Crystals that contain iron compared by density of states near the Fermi level and net spin moment per atom

This table summarises the density of states near the Fermi level and net spin moment per atom of 15 crystals that contain iron. The values are not measured but were calculated with LDA in FLEUR MaX-R8.1. The geometries were not optimised in this step, having previously been relaxed with PBEsol. Of the quantities listed, only the mean atomic mass is independent of the calculations, since it is fixed by the formula.

| crystal | DOS within 0.2 eV of the Fermi level (states/eV per atom) | net moment per atom (μB) | mean atomic mass (u) |
|---|---|---|---|
| V2MnFe (P4/mmm) | 1.07 | 0.1 | 53 |
| FeNi3B2 (Fmm2) | 0.80 | 0.2 | 42 |
| LaFeO3 (cubic perovskite) | 0.51 | 0.5 | 49 |
| MnAl2Fe (P4/mmm) | 0.85 | 0.6 | 41 |
| FeGe (P6/mmm) | 0.86 | 0.6 | 64 |
| AlFe3B (Pm-3m) | 1.06 | 0.7 | 41 |
| Zn2Fe3Au (P-3m1) | 0.68 | 1.1 | 83 |
| MnFeNi5Pt (P4/mmm) | 0.81 | 1.2 | 75 |
| Fe2Co5Pt3 (P3m1) | 1.31 | 1.3 | 99 |
| Fe2CoPd2 (I4mm) | 0.82 | 1.5 | 77 |
| MnFe2Ni2Pd (Cm) | 1.08 | 1.6 | 65 |
| Fe2Co5Ni (P4/mmm) | 1.30 | 1.6 | 58 |
| Fe2Co2Ni (I4mm) | 1.38 | 1.8 | 58 |
| Fe3Pd (Cu3Au type) | 1.46 | 1.9 | 68 |
| Fe4Co3Pd (Im-3m) | 1.18 | 2.0 | 63 |

The table shows a broad tendency for the net spin moment per atom to follow the density of states near the Fermi level: where the density of states near the Fermi level is higher, the net spin moment per atom is usually larger too. V2MnFe departs from this trend. Its density of states near the Fermi level is higher than that of Zn2Fe3Au (1.07 states/eV per atom against 0.68 states/eV per atom), yet its net spin moment per atom is smaller (0.1 μB against 1.1 μB). The net spin moment per atom is largest for Fe4Co3Pd, at 2.0 μB, and smallest for V2MnFe, at 0.1 μB.